Computed values for films with (110) faces: work function and density of states near the Fermi level

For 14 films with (110) faces, the work function and density of states near the Fermi level were calculated with PBE, using SIESTA, and are collected in the table below. All crystal structures had first been relaxed with PBEsol, and the calculations start from these.

<table>
<tr><th>crystal</th><th>crystal structure</th><th>film</th><th>work function (eV)</th><th>DOS within 0.2 eV of the Fermi level (states/eV per atom)</th></tr>
<tr><td>TiMoN(110)</td><td>I4_1md</td><td>5.9 Å</td><td>3.1</td><td>0.96</td></tr>
<tr><td>MgTi(110)</td><td>CsCl type</td><td>11.8 Å</td><td>3.5</td><td>1.48</td></tr>
<tr><td>TiSiGe(110)</td><td>F222</td><td>8.4 Å</td><td>3.8</td><td>0.56</td></tr>
<tr><td>TiZnPd2(110)</td><td>P4/mmm</td><td>6.8 Å</td><td>4.1</td><td>0.88</td></tr>
<tr><td>Rh(110)</td><td>fcc</td><td>13.4 Å</td><td>4.4</td><td>1.53</td></tr>
<tr><td>TaCo2Mo(110)</td><td>Pmmm</td><td>4.3 Å</td><td>4.4</td><td>1.35</td></tr>
<tr><td>CoAuSb4(110)</td><td>P2/m</td><td>12.7 Å</td><td>4.5</td><td>0.38</td></tr>
<tr><td>AlNi(110)</td><td>CsCl type</td><td>12.2 Å</td><td>4.6</td><td>0.45</td></tr>
<tr><td>Al5Ni4Pt(110)</td><td>P4/mmm</td><td>4.1 Å</td><td>4.6</td><td>0.71</td></tr>
<tr><td>NiPdSi2(110)</td><td>P4mm</td><td>9.1 Å</td><td>4.7</td><td>0.26</td></tr>
<tr><td>CoNiSi2(110)</td><td>Pmm2</td><td>6.5 Å</td><td>4.7</td><td>0.62</td></tr>
<tr><td>CoSi2(110)</td><td>fluorite</td><td>9.4 Å</td><td>4.7</td><td>0.56</td></tr>
<tr><td>CoPt(110)</td><td>P4/mmm</td><td>5.6 Å</td><td>5.0</td><td>1.62</td></tr>
<tr><td>NiPt(110)</td><td>P4/mmm</td><td>7.6 Å</td><td>5.0</td><td>2.12</td></tr>
</table>

A mean work function of 3.6 eV is found for the 4 crystals that contain titanium, against 4.7 eV for the remaining ones. In this table, the density of states near the Fermi level and the work function show no clear relation to each other.